# Computed distance to the site's neighbours and substitution energy for point defects in crystals that contain indium

Calculations with PET-MAD-S 1.6, performed in UPET, provide the distance to the site's neighbours and substitution energy of the 13 point defects in crystals that contain indium shown below.

| crystal | crystal structure | defect | mean distance to neighbours (Å) | substitution energy (eV) |
|---|---|---|---|---|
| Ba2In2O5 | Ima2 | Si-doped, cell of 36 atoms | 1.9947 | -1.85 |
| AlInSbP | R3m | S-doped, cell of 28 atoms | 2.5563 | -1.27 |
| LaInCu2 | Heusler | Pt-doped, cell of 32 atoms | 2.9815 | -1.10 |
| Ca2Mg3In | R-3m | Sn-doped, cell of 24 atoms | 3.1131 | -1.01 |
| Ga2InAs3 | Cm | S-doped, +0.8% biaxial strain in the (10-10) plane, cell of 24 atoms | 2.5654 | -0.11 |
| GaInSb2 | Cm | Pb-doped, cell of 32 atoms | 3.1905 | -0.10 |
| GaInTe2 | R-3m | Hg-doped, cell of 28 atoms | 3.0732 | 0.14 |
| AlIn2As3 | I-4m2 | Ga-doped, cell of 30 atoms | 2.4955 | 0.39 |
| In2Hg5Te8 | I-4m2 | Ag-doped, cell of 30 atoms | 2.7596 | 0.49 |
| LaIn3 | Cu3Au type | Ca-doped, cell of 32 atoms | 3.3134 | 0.88 |
| InAlSb2 | P-4m2 | Sn-doped, cell of 32 atoms | 2.7111 | 0.99 |
| In5As2P3 | R3m | Ge-doped, cell of 30 atoms | 2.5726 | 1.46 |
| InSnBrO3 | Pmmm | Bi-doped, cell of 24 atoms | 2.3112 | 1.63 |

A trend linking the substitution energy to the distance to the site's neighbours cannot be discerned among these values. Among these crystals, Bi-doped InSnBrO3 shows the highest substitution energy (1.63 eV), while Si-doped Ba2In2O5 shows the lowest (-1.85 eV).

Each defect is neutral, and its energy is taken relative to the pure elements with which atoms are exchanged.